Distance to the site's neighbours, change in volume per atom and density of states near the Fermi level computed for point defects in crystals that contain titanium

For 10 point defects in crystals that contain titanium we compute the distance to the site's neighbours, change in volume per atom and density of states near the Fermi level with HSE06, using the unnamed plane-wave code, and collect the results in the table below.

| crystal | crystal structure | defect | mean distance to neighbours (Å) | change in volume (%) | DOS within 0.4 eV of the Fermi level (states/eV per atom) |
|---|---|---|---|---|---|
| TiS | WC type | Zr-doped, cell of 36 atoms | 2.53 | 1.341 | 0.1 |
| Ti2O3 | R-3c | 16.7% F | 2.27 | 1.720 | 0.2 |
| TiPt3 | P6_3/mmc | Pd-doped, cell of 32 atoms | 2.76 | -0.098 | 0.2 |
| TiAl3 | I4/mmm | 25% V | 2.76 | -1.887 | 0.3 |
| TiN | rock salt | La-doped, cell of 54 atoms | 2.33 | 3.552 | 0.3 |
| TiSi2 | Fddd | Mg-doped, cell of 36 atoms | 2.75 | 1.121 | 0.3 |
| Ti2Sn | P6_3/mmc | 12.5% Sb | 2.91 | -0.140 | 0.6 |
| TiPt8 | I4/mmm | 6.25% Au | 2.81 | 0.897 | 0.6 |
| Ti3In | P6_3/mmc | Ga-doped, cell of 24 atoms | 2.87 | -1.536 | 0.7 |
| Ti | hcp | 2.08% Ga | 2.87 | -0.395 | 0.7 |

Among these crystals, La-doped TiN has the largest change in volume per atom, 3.552 %, and TiAl3 with 25% V the smallest, -1.887 %. The table shows a general tendency for the change in volume per atom to drop as the distance to the site's neighbours grows. One exception concerns Ti2Sn with 12.5% Sb and TiAl3 with 25% V: Ti2Sn with 12.5% Sb has the larger distance to the site's neighbours, 2.91 Å compared with 2.76 Å, but its change in volume per atom, -0.140 %, is larger than the -1.887 % of TiAl3 with 25% V. A near match in distance to the site's neighbours between TiAl3 with 25% V (2.76 Å) and Mg-doped TiSi2 (2.75 Å) does not carry over to the change in volume per atom, which is -1.887 % for the one and 1.121 % for the other.